Calculation of effective hole mass, formation energy and effective electron mass for crystals that contain phosphorus

The table lists the effective hole mass, formation energy and effective electron mass of 12 crystals that contain phosphorus, as calculated at the PBE+D3(BJ) level with VASP. The mean atomic mass was determined from the formula of each crystal, not from the calculations.

| crystal | structure | mean atomic mass (u) | hole mass (mₑ) | formation energy (eV/atom) | electron mass (mₑ) |
|---|---|---|---|---|---|
| SrHgPBr | Pmm2 | 100 | 0.95 | -0.926 | 0.280 |
| Bi2PICl2 | Pmn2_1 | 108 | 0.93 | -0.586 | 0.514 |
| GaB3PN3 | Pmm2 | 22 | 0.61 | -0.347 | 0.553 |
| LiAlSn2P4 | I-4 | 49 | 0.29 | -0.278 | 0.236 |
| AsPBr4N2 | Cm | 57 | 1.91 | -0.233 | 2.943 |
| Al2AsPO8 | P222 | 24 | 4.59 | -1.979 | 0.671 |
| AlB5P3N3 | C2 | 18 | 0.54 | -0.335 | 0.526 |
| CaMgPBr | R3m | 44 | 0.57 | -1.384 | 0.502 |
| B6PN5 | P-6m2 | 14 | 0.10 | -0.525 | 0.104 |
| LiPNF | R3m | 18 | 1.58 | -1.238 | 0.576 |
| Ge2AsP | Cm | 63 | 0.31 | -0.013 | 0.119 |
| Cd2SbPS6 | Cm | 57 | 0.76 | -0.372 | 0.246 |

Of all entries, AsPBr4N2 has the largest effective electron mass and B6PN5 the smallest, with 2.943 mₑ and 0.104 mₑ respectively. Crystals with a larger effective hole mass tend to have a larger effective electron mass as well. A departure from this tendency is seen for SrHgPBr and GaB3PN3. Although the effective hole mass of SrHgPBr (0.95 mₑ) is larger than that of GaB3PN3 (0.61 mₑ), its effective electron mass is smaller, at 0.280 mₑ against 0.553 mₑ. The 3 crystals that contain arsenic have a mean effective electron mass of 1.244 mₑ, while the mean for the others is 0.393 mₑ.